# Table of electron affinity, effective hole mass and layer spacing for sheets that contain molybdenum

For 10 sheets that contain molybdenum, the table gives the electron affinity, effective hole mass and layer spacing as we calculate them with rev-vdW-DF2, using VASP.

| crystal | form | electron affinity (eV) | hole mass (mₑ) | layer spacing (Å) |
|---|---|---|---|---|
| CdMoTeO6 | 2 layers | 5.2 | 2.067 | 9.086 |
| MoO3 | 2 layers | 7.0 | 1.198 | 7.183 |
| MoTe2 | 4 layers | 4.2 | 1.509 | 7.016 |
| WMoTe2S2 | 2 layers | 4.0 | 1.816 | 6.890 |
| WMoTeSe3 | 2 layers | 3.9 | 1.202 | 6.549 |
| WMoSe4 | 2 layers | 4.1 | 1.475 | 6.525 |
| MoSe2 | 3 layers | 4.3 | 1.081 | 6.521 |
| WMoS4 | 2 layers | 4.4 | 1.097 | 6.198 |
| MoS2 | 3 layers | 4.5 | 0.881 | 6.191 |
| Hg2MoO4 | 2 layers | 5.1 | 0.911 | 5.933 |

The effective hole mass tends to rise with the layer spacing: where the layer spacing is larger, the effective hole mass is mostly larger too. MoO3 and WMoTe2S2 go against this tendency. The layer spacing of MoO3 is larger (7.183 Å against 6.890 Å), yet its effective hole mass is smaller (1.198 mₑ against 1.816 mₑ). The effective hole mass is largest for CdMoTeO6, at 2.067 mₑ, and smallest for MoS2, at 0.881 mₑ.